# Computed values of band gap, volume per atom and formation energy for crystals that contain rubidium

The following values of band gap, volume per atom and formation energy were computed for 6 crystals that contain rubidium. All calculations were performed with AM05 in Quantum ESPRESSO 7.5.

```
crystal   structure  band gap (eV)  volume per atom (Å³)  formation energy (eV/atom)
CsRbBr2      P4/mmm            4.1                38.556                       -1.76
Rb2PtC2       P-3m1            1.1                26.363                        0.00
Rb2PtGe2      P-3m1            0.0                42.217                        0.00
RbKCd2F6      Fm-3m            3.0                17.482                       -2.34
CsRbF2       P4/mmm            5.9                22.198                       -2.47
CsRbCl2      P4/mmm            4.9                33.671                       -1.87
```

For CsRbF2 -2.47 eV/atom, CsRbCl2 -1.87 eV/atom, CsRbBr2 -1.76 eV/atom, the formation energy is seen to rise with each step down the group of the element that is varied. The band gap and the formation energy are seen to move in opposite directions in most cases, so that crystals with a larger band gap tend to show a lower formation energy.

The trend does not hold for CsRbBr2 and RbKCd2F6: although CsRbBr2 has the larger band gap of the two (4.1 eV against 3.0 eV), its formation energy of -1.76 eV/atom is higher than the -2.34 eV/atom of RbKCd2F6. Averaged over the 3 crystals that contain caesium, the formation energy comes to -2.03 eV/atom, against -0.78 eV/atom for the crystals that do not.